Crystals of four elements compared by minimum direct gaps

The minimum direct gaps of 10 crystals of four elements were calculated with PBEsol in ABINIT and are gathered in the table that follows. The column of mean atomic masses is derived from the formulas and is independent of the calculations.

| crystal | structure | mean atomic mass (u) | minimum direct gap (eV) |
|---|---|---|---|
| Ba3P6N8O6 | P-3 | 35.04 | 4.60 |
| KCSN | Pbcm | 24.29 | 3.99 |
| NaInGeF6 | F-43m | 36.05 | 3.99 |
| LaScAl2O6 | R32 | 33.38 | 3.85 |
| TiZnBi2O6 | R3 | 62.72 | 2.77 |
| Sc2AlInO6 | P-6m2 | 32.77 | 2.74 |
| HfZn2SnO6 | P2_1/c | 52.40 | 2.43 |
| Na2NbNO6 | R32 | 24.89 | 2.16 |
| CaTiAl2O6 | P4/mmm | 23.79 | 0.92 |
| Ba2ScNbO6 | P4/mmm | 50.85 | 0.68 |

Of the crystals in the table, Ba3P6N8O6 has the largest minimum direct gap, at 4.60 eV, and Ba2ScNbO6 has the smallest, at 0.68 eV. No consistent pattern links the mean atomic mass to the minimum direct gap among these crystals.